This page lists the density of states near the Fermi level and work function of 18 films with (110) faces. I calculated all values with PBE in VASP 6.6.1. I used structures that had already been relaxed with PBEsol.

| crystal | crystal structure | film | DOS within 0.2 eV of the Fermi level (states/eV per atom) | work function (eV) |
|---|---|---|---|---|
| RuOsB4(110) | Pmm2 | 4.9 Å | 0.39 | 5.323 |
| Au(110) | – | 9 Å, Au at the surface | 0.32 | 4.972 |
| BeCoNiGe(110) | F-43m | 7.7 Å | 0.45 | 4.872 |
| NiIrSi2(110) | Pmm2 | 6.7 Å | 0.40 | 4.816 |
| Al2CoRu(110) | P4/mmm | 6.2 Å | 1.06 | 4.790 |
| Al2NiRu(110) | P4/mmm | 8.4 Å | 0.54 | 4.776 |
| AlNi(110) | CsCl type | 12.1 Å | 0.45 | 4.767 |
| TaVRu2(110) | P4/mmm | 8.3 Å | 1.10 | 4.705 |
| WSiGe(110) | I4mm | 4.6 Å | 0.91 | 4.478 |
| WGe2(110) | I4/mmm | 7.0 Å | 0.63 | 4.368 |
| Sn(110) | I4_1/amd | 8.2 Å | 0.66 | 4.346 |
| TiMoSi4(110) | F222 | 4.0 Å | 0.61 | 4.278 |
| Hf2Au(110) | I4/mmm | 4.5 Å | 1.58 | 3.943 |
| In(110) | bcc | 13.2 Å | 0.57 | 3.795 |
| Zr4TaC5(110) | I4/mmm | 9.2 Å | 0.20 | 3.648 |
| TiC(110) | rock salt | 6.1 Å | 0.24 | 3.609 |
| NaPb(110) | P4/mmm | 9.5 Å | 0.62 | 3.349 |
| Zr2CO(110) | P4/mmm | 4.6 Å | 0.49 | 2.552 |

I see no clear relation between density of states near the Fermi level and work function in this table.